**Work function, surface energy, mean nearest-neighbour distance and density of states near the Fermi level of films that contain nitrogen**

r2SCAN calculations in the unnamed code gave the work function, surface energy, mean nearest-neighbour distance and density of states near the Fermi level listed here for 8 films that contain nitrogen.

```
crystal         crystal structure    film  work function (eV)  surface energy (J/m²)  mean nearest-neighbour distance (Å)  DOS within 0.2 eV of the Fermi level (states/eV per atom)
ZrHf2TiN4(010)               C2/m   4.7 Å                3.32                   2.97                                2.071                                                      0.455
Ti2N(001)                  rutile   7.6 Å                3.13                   2.92                                1.998                                                      0.854
VMoN2(11-20)             P6_3/mmc   6.9 Å                3.94                   2.77                                2.005                                                      0.588
MoN(11-20)               P6_3/mmc   7.0 Å                4.23                   2.58                                2.097                                                      0.563
Y4HfN5(110)                  I4/m  10.7 Å                1.83                   1.86                                2.270                                                      0.259
HfN(001)                rock salt   4.5 Å                2.66                   1.68                                2.242                                                      0.425
LaNiBN(001)                P4/nmm  22.1 Å                2.08                   0.95                                1.903                                                      0.490
Ba6NO3F2(010)                C2/m  17.6 Å                2.36                   0.43                                2.650                                                      0.262
```

Ba6NO3F2(010) has the largest mean nearest-neighbour distance in the table, 2.650 Å, and LaNiBN(001) the smallest, 1.903 Å. Crystals with a larger mean nearest-neighbour distance mostly have a lower density of states near the Fermi level. The trend fails for VMoN2(11-20) against LaNiBN(001). With the larger mean nearest-neighbour distance (2.005 Å against 1.903 Å), VMoN2(11-20) has the higher density of states near the Fermi level (0.588 states/eV per atom against 0.490 states/eV per atom). With mean nearest-neighbour distance 1.998 Å for Ti2N(001) and 2.005 Å for VMoN2(11-20), the two are close, yet their densities of states near the Fermi level differ clearly: 0.854 states/eV per atom against 0.588 states/eV per atom.